## Table of Poisson's ratio, longitudinal speed of sound and Debye temperature for crystals of space group Fm-3m

The table lists the Poisson's ratio, longitudinal speed of sound and Debye temperature of 16 crystals of space group Fm-3m, as calculated with PET-OMat-S in UPET 0.3.1.

| crystal | Poisson's ratio | longitudinal speed of sound (km/s) | elastic Debye temperature (K) |
|---|---|---|---|
| CuPt7 | 0.38 | 3.8 | 228 |
| SrCaTi2O6 | 0.24 | 8.4 | 702 |
| Fe3Ni | 0.33 | 5.4 | 405 |
| LiPt7 | 0.35 | 4.0 | 261 |
| La2TiFeO6 | 0.29 | 6.2 | 488 |
| Mn3Al | 0.23 | 6.0 | 510 |
| MnFePd6 | 0.32 | 4.7 | 327 |
| Ba2YNbO6 | 0.26 | 6.3 | 478 |
| TiMo3 | 0.38 | 5.7 | 341 |
| Li6VBr2Cl6 | 0.25 | 4.1 | 288 |
| Ta3Fe | 0.36 | 4.3 | 266 |
| BaCaMn2O6 | 0.21 | 6.5 | 566 |
| Nd2AlFeO6 | 0.26 | 7.1 | 600 |
| MnNi6Sn | 0.30 | 5.5 | 420 |
| SrCaRu2O6 | 0.34 | 6.3 | 446 |
| MnCo6O8 | 0.32 | 6.3 | 500 |

The highest Debye temperature in the table is found for SrCaTi2O6 (702 K), the lowest for CuPt7 (228 K). Crystals with a higher longitudinal speed of sound tend to have a higher Debye temperature as well. Ba2YNbO6 does not follow this tendency. Compared with Mn3Al, it has the higher longitudinal speed of sound (6.3 km/s against 6.0 km/s), but the lower Debye temperature (478 K against 510 K). The calculations do not indicate whether each crystal can be made, and some of those listed exist only on paper.